Each row of the table is one of 6 crystals that contain yttrium, and the columns give the c-axis lattice thermal conductivity at 300 K, Poisson's ratio, transverse speed of sound and longitudinal speed of sound. These numbers were not measured but calculated, with PET-MAD-S 1.6 in UPET.

```
crystal   structure  c-axis lattice thermal conductivity at 300 K (W/(m K))  Poisson's ratio  transverse speed of sound (km/s)  longitudinal speed of sound (km/s)
YGaN2         P-4m2                                                      21             0.36                              2.83                                 6.1
YAl2InN4        I-4                                                      18             0.32                              3.61                                 7.0
YAl2GaN4      P-42m                                                      41             0.32                              3.98                                 7.7
YScInN3        P3m1                                                       9             0.25                              4.11                                 7.1
Y2ScInN4       R-3m                                                       6             0.24                              4.13                                 7.1
YAl2N3        P-3m1                                                       9             0.23                              5.23                                 8.9
```

Of all the crystals in the table, YAl2GaN4 has the highest c-axis lattice thermal conductivity at 300 K, at 41 W/(m K), and Y2ScInN4 has the lowest c-axis lattice thermal conductivity at 300 K, at 6 W/(m K). In this table, a higher Poisson's ratio mostly comes with a higher c-axis lattice thermal conductivity at 300 K. We should read this as a tendency, since not every pair of crystals follows it.

YGaN2 does not follow this pattern. Its Poisson's ratio of 0.36 is higher than the 0.32 of YAl2GaN4, yet its c-axis lattice thermal conductivity at 300 K, 21 W/(m K), is lower than that of YAl2GaN4 (41 W/(m K)). The 3 crystals that contain indium have a mean c-axis lattice thermal conductivity at 300 K of 11 W/(m K), while the rest have a mean of 24 W/(m K).